## Table of scandium-doped crystals that contain selenium with distance to the site's neighbours and change in volume per atom

The table lists the distance to the site's neighbours and change in volume per atom of 7 scandium-doped crystals that contain selenium. All values were calculated with r2SCAN+D3(BJ) in the unnamed plane-wave code.

```
crystal     crystal structure                      defect  mean distance to neighbours (Å)  change in volume (%)
InSe                 P6_3/mmc  Sc-doped, cell of 32 atoms                             2.66                  -0.1
WMoSe2S2                 P3m1  Sc-doped, cell of 48 atoms                             2.54                   0.9
TaSe2                P6_3/mmc  Sc-doped, cell of 24 atoms                             2.66                   2.1
MoSe2                P6_3/mmc  Sc-doped, cell of 24 atoms                             2.60                   1.9
ZrHf3Se3S5                 Cm  Sc-doped, cell of 24 atoms                             2.61                  -1.2
WMoTe2Se2                P3m1  Sc-doped, cell of 24 atoms                             2.72                   2.4
SnSe2               CdI2 type  Sc-doped, cell of 27 atoms                             2.71                  -2.2
```

Sort the crystals by change in volume per atom. The distance to the site's neighbours then follows no clear trend. Sc-doped WMoTe2Se2 has the largest distance to the site's neighbours, with 2.72 Å. Sc-doped WMoSe2S2 has the smallest, with 2.54 Å.